**Crystals of three elements: bulk modulus and elastic constant C33**

The table holds calculated bulk modulus and elastic constant C33 of 10 crystals of three elements. Method: PBEsol. Program: unnamed code.

| crystal | structure | bulk modulus (GPa) | C33 (GPa) |
|---|---|---|---|
| HfNb3N4 | P-6m2 | 324 | 652.62 |
| HfTi2N3 | P-3m1 | 285 | 490.39 |
| CuRuMo2 | P4mm | 264 | 421.78 |
| Na2PdC2 | P-3m1 | 49 | 379.71 |
| Au2PdPt | P-6m2 | 208 | 297.38 |
| ZrTiCu | P4/nmm | 121 | 212.27 |
| TaSiGe2 | R-3m | 115 | 205.19 |
| ScHfAl | P4/nmm | 78 | 163.14 |
| SrSb2O6 | P-31m | 97 | 102.16 |
| SrVBi2 | I4/mmm | 40 | 48.38 |

The elastic constant C33 is highest for HfNb3N4 (652.62 GPa) and lowest for SrVBi2 (48.38 GPa). A higher elastic constant C33 mostly goes with a higher bulk modulus. Na2PdC2 does not follow this. Its elastic constant C33 is higher than that of TaSiGe2, 379.71 GPa against 205.19 GPa. Yet its bulk modulus is lower: 49 GPa against 115 GPa. The mean elastic constant C33 is 435.38 GPa for the 3 crystals that contain hafnium. It is 238.12 GPa for the rest.